For each of 11 crystals that contain selenium, we calculated the effective hole mass, formation energy and volume per atom with LDA, using VASP 6.6.1.

```
crystal	structure	hole mass (mₑ)	formation energy (eV/atom)	volume per atom (Å³)
SiSe2O6	P2_1/c	2.708	-1.7389	12.393
MgZnSe2	P6_3mc	0.323	-0.9307	23.507
Ga4TeSe2S	R3m	0.327	-0.4880	23.866
SrAu2Se4	I4_1/a	1.144	-0.6202	24.380
Mg3Zn5Te2Se6	P1	0.313	-0.7662	24.463
Th2Se3S3	Pm	0.954	-1.4752	26.091
Cs2Cd2Sb2SeS5	Cm	0.611	-0.7223	27.911
Cd3TeSeS	Imm2	0.131	-0.4994	28.030
Bi2TeSeS	R3m	0.179	-0.2972	28.045
MgCd3Te2Se2	P3m1	0.219	-0.5499	29.964
Cd2TeSe	P-4m2	0.106	-0.4338	30.144
```

Of all the crystals in the table, Bi2TeSeS has the highest formation energy (-0.2972 eV/atom) and SiSe2O6 has the lowest formation energy (-1.7389 eV/atom). There is a general trend for the effective hole mass to fall as the formation energy rises, although it does not hold for every crystal. SrAu2Se4 goes against the trend when set beside MgZnSe2. Its formation energy is higher, -0.6202 eV/atom against -0.9307 eV/atom, while its effective hole mass is larger, 1.144 mₑ against 0.323 mₑ. The 6 crystals that contain tellurium have a mean formation energy of -0.5058 eV/atom, compared with -1.0975 eV/atom for the rest.